**Table of ionisation energy and band gap for films that contain oxygen**

Each row holds one of 8 films that contain oxygen. The columns give ionisation energy and band gap. The values come from calculations with PBE in VASP 6.6.1. These calculations start from structures relaxed with PBEsol.

<table>
<tr><th>crystal</th><th>crystal structure</th><th>film</th><th>ionisation energy (eV)</th><th>band gap (eV)</th></tr>
<tr><td>SiO2(100)</td><td>rutile</td><td>10.5 Å</td><td>8.60</td><td>4.7</td></tr>
<tr><td>ZrGeO4(001)</td><td>I4_1/a</td><td>10.5 Å</td><td>7.48</td><td>3.9</td></tr>
<tr><td>ZrO2(101)</td><td>P4_2/nmc</td><td>8.8 Å</td><td>6.76</td><td>3.7</td></tr>
<tr><td>MgV2O6(110)</td><td>C2/m</td><td>6.5 Å</td><td>7.48</td><td>2.6</td></tr>
<tr><td>CdPbO2(010)</td><td>P2_1/m</td><td>4.0 Å</td><td>4.98</td><td>2.2</td></tr>
<tr><td>TaNbO5(010)</td><td>Cm</td><td>9.6 Å</td><td>6.14</td><td>2.1</td></tr>
<tr><td>Bi2O3(001)</td><td>Pccn</td><td>11.2 Å</td><td>5.53</td><td>1.7</td></tr>
<tr><td>MgZn3O4(11-20)</td><td>R3m</td><td>6.4 Å</td><td>5.69</td><td>1.7</td></tr>
</table>

The ionisation energy ranges from 4.98 eV for CdPbO2(010) to 8.60 eV for SiO2(100). The table shows a tendency. As the band gap grows, the ionisation energy mostly grows as well. One exception is CdPbO2(010). Its band gap of 2.2 eV exceeds the 1.7 eV of MgZn3O4(11-20). Its ionisation energy, 4.98 eV, is nevertheless lower than the 5.69 eV of MgZn3O4(11-20).